Calculations with PBEsol, performed in GPAW 26.7.0, provide the work function and mean nearest-neighbour distance of the 16 films that contain aluminium tabulated below.

\begin{tabular}{lrrrr}
\hline
crystal & crystal structure & film & work function (eV) & mean nearest-neighbour distance (Å) \\
\hline
Al3Co2(100) & C2/m & 11.1 Å & 4.11 & 2.374 \\
AlPt4Si3(100) & – & 11 Å, Al at the surface & 4.35 & 2.414 \\
AlCoRh(11-20) & P3m1 & 4.0 Å & 4.31 & 2.432 \\
AlRu2Mo(110) & Heusler & 4.3 Å & 4.77 & 2.473 \\
Al3Ni2Pt(010) & Cmmm & 12.3 Å & 4.82 & 2.493 \\
VAl(11-20) & WC type & 5.5 Å & 4.13 & 2.512 \\
ZnAl2HgPd2(110) & – & 8 Å, Hg at the surface & 4.19 & 2.531 \\
AlCu(11-20) & R-3m & 4.1 Å & 4.58 & 2.548 \\
Al4Cu(001) & I4/m & 3.9 Å & 4.36 & 2.572 \\
Al2Au(111) & antifluorite & 13.9 Å & 4.33 & 2.578 \\
AlPt(110) & CsCl type & 4.3 Å & 5.02 & 2.605 \\
TaAlOs2(110) & Heusler & 6.5 Å & 4.85 & 2.606 \\
YAlSi(110) & Cmcm & 7.4 Å & 3.95 & 2.677 \\
NaAlGa3(100) & – & 8 Å, Al at the surface & 3.86 & 2.699 \\
NaAlSi(100) & P4/nmm & 16.4 Å & 3.43 & 2.711 \\
TiTaAl4(010) & Amm2 & 5.8 Å & 4.37 & 2.740 \\
\hline
\end{tabular}

Among the entries, AlPt(110) has the largest work function, at 5.02 eV, and NaAlSi(100) has the smallest work function, at 3.43 eV. No clear relation between mean nearest-neighbour distance and work function can be seen in this table.